Values of density of states near the Fermi level, minimum optical phonon frequency, density and Fermi velocity for crystals with the antifluorite structure

Each row holds one of 11 crystals with the antifluorite structure. The columns give density of states near the Fermi level, minimum optical phonon frequency, density and Fermi velocity. The values come from calculations with PBEsol in CP2K.

```
crystal  DOS within 0.2 eV of the Fermi level (states/eV per atom)  min. optical phonon at Γ (cm⁻¹)  density (g/cm³)  mean Fermi velocity (×10⁵ m/s)
V2Co                                                         1.745                           221.50              6.5                            2.42
Hf2Pd                                                        1.410                           137.34             11.9                            3.08
Al2Rh                                                        0.480                           250.74              5.2                            7.98
Al2Ir                                                        0.419                           246.05              8.1                            8.44
Al2Ni                                                        0.434                           280.45              4.1                            8.89
Ir2P                                                         0.312                           184.19             16.3                            9.66
Al2Pt                                                        0.395                           240.91              8.0                            9.85
Al2Pd                                                        0.384                           240.73              5.2                           10.60
Al2Au                                                        0.304                           232.57              7.7                           10.84
In2Au                                                        0.350                           119.87             10.1                           11.20
In2Pt                                                        0.380                           139.88             10.8                           11.31
```

The density is highest for Ir2P (16.3 g/cm³). It is lowest for Al2Ni (4.1 g/cm³). A higher minimum optical phonon frequency mostly goes with a lower density. This is a tendency, not a strict rule. Compare Al2Ir with V2Co. The minimum optical phonon frequency of Al2Ir is higher: 246.05 cm⁻¹ against 221.50 cm⁻¹. The density of Al2Ir is higher: 8.1 g/cm³ against 6.5 g/cm³. The mean density is 6.4 g/cm³ for crystals that contain aluminium. There are 6 of them. The remaining crystals average 11.1 g/cm³. In the series Al2Ni 4.1 g/cm³, Al2Pd 5.2 g/cm³, Al2Pt 8.0 g/cm³, one element moves down a group. The density grows with every step.